Crystals of space group R-3: elastic constant C44 and elastic constant C33

All the values in the table below come from calculations, not measurements: PET-OMAD-S in UPET was used to work out the elastic constant C44 and elastic constant C33 of 15 crystals of space group R-3.

\begin{tabular}{lrr}
\hline
crystal & C44 (GPa) & C33 (GPa) \\
\hline
LiAsF6 & 18.01 & 51 \\
Sn & 20.04 & 64 \\
La2ZnNiSe6 & 15.12 & 72 \\
MgTiSe3 & 27.39 & 94 \\
CaMgC2O6 & 39.28 & 107 \\
AlInSe3 & 18.32 & 111 \\
LiTaO3 & 15.86 & 111 \\
LiW6Se8 & 40.30 & 132 \\
MoTe3O12 & 135.37 & 160 \\
CaMgGe2O6 & 37.11 & 175 \\
CdGeO3 & 32.56 & 221 \\
CaMgSi2O6 & 48.87 & 236 \\
Li2TaNbO6 & 100.88 & 262 \\
Li2TaAsO6 & 130.72 & 289 \\
Li2WGeO6 & 122.33 & 302 \\
\hline
\end{tabular}

The elastic constant C44 ranges from 15.12 GPa for La2ZnNiSe6 up to 135.37 GPa for MoTe3O12. The elastic constant C33 and the elastic constant C44 tend to rise together in this table, although not without exception. Compared with Sn, LiTaO3 has the higher elastic constant C33 (111 GPa against 64 GPa), yet its elastic constant C44 of 15.86 GPa is lower than the 20.04 GPa of Sn. For CaMgC2O6 39.28 GPa, CaMgSi2O6 48.87 GPa, CaMgGe2O6 37.11 GPa, where a single element moves down its group, the elastic constant C44 does not rise or fall consistently. Splitting the table in two is useful here: the 9 crystals that contain oxygen average 73.66 GPa in elastic constant C44, and the others average 23.20 GPa.